### Mean nearest-neighbour distance and formation energy of crystals that contain calcium

For 13 crystals that contain calcium, the mean nearest-neighbour distance and formation energy were calculated with MACE-MPA-0+D3(BJ) using MACE, and the results are collected in the table below. The column for mean atomic mass follows from each formula alone and is independent of the calculations.

| crystal | structure | mean nearest-neighbour distance (Å) | mean atomic mass (u) | formation energy (eV/atom) |
|---|---|---|---|---|
| CaSn3Se2S2 | P4/mmm | 2.930 | 77 | −0.9292 |
| CaHf2PbO6 | P4/mmm | 2.222 | 70 | −3.1210 |
| Ca3H2I4 | I4/mmm | 2.645 | 70 | −1.2907 |
| SrCa2Se3 | P-3m1 | 2.983 | 67 | −2.1296 |
| CaHfSnPbO6 | F-43m | 2.210 | 64 | −2.5705 |
| BaCaSb4O12 | P-31m | 2.073 | 48 | −2.1671 |
| SrCaZr2O6 | Amm2 | 2.123 | 41 | −3.3931 |
| Ba2CaTi3O9 | P-3m1 | 2.138 | 40 | −3.3051 |
| CaZrO3 | Cmcm | 2.166 | 36 | −3.4665 |
| Ca3P2O8 | R-3m | 1.722 | 24 | −3.1364 |
| CaBeO4 | P2_1/c | 1.698 | 19 | −1.7271 |
| CaH2O2 | P-3m1 | 1.250 | 15 | −2.1115 |
| CaLi4N2 | I4_1/amd | 1.988 | 14 | −0.6450 |

Crystals with a larger mean nearest-neighbour distance tend, on the whole, to have a higher mean atomic mass as well. One departure from the trend involves CaZrO3 and BaCaSb4O12. The mean nearest-neighbour distance is 2.166 Å for CaZrO3 and 2.073 Å for BaCaSb4O12, whereas the mean atomic mass is 36 u and 48 u respectively, so the mean atomic mass of CaZrO3 is lower despite its larger mean nearest-neighbour distance. At 2.983 Å, the mean nearest-neighbour distance of SrCa2Se3 exceeds that of every other entry, and at 1.250 Å, the mean nearest-neighbour distance of CaH2O2 is below all the rest.

These results do not establish that all the crystals listed can be made, and some of them exist only on paper.